I ran PW91 calculations in FLEUR MaX-R8.1 for 7 crystals that contain manganese. The table gives their maximum atomic spin moments. Before these calculations, the structures were relaxed with PBE. Mean atomic mass needs no calculation here. The formula alone gives it.

| crystal | mean atomic mass (u) | max. spin moment of an atom (μB) |
|---|---|---|
| MnFe3B4 (Pm) | 33 | 1.7 |
| Sc2MnS4 (spinel) | 39 | 4.2 |
| MnAl (CsCl type) | 41 | 2.1 |
| Mn6GeSnC2 (P4/mmm) | 54 | 1.2 |
| NbMn2 (P6_3/mmc) | 68 | 0.0 |
| EuMnSb2 (I4/mmm) | 113 | 6.7 |
| MnFePt6 (P4/mmm) | 160 | 3.8 |

Maximum atomic spin moment and mean atomic mass don't seem to be related here in any clear way. The maximum atomic spin moment ranges from 0.0 μB for NbMn2 to 6.7 μB for EuMnSb2.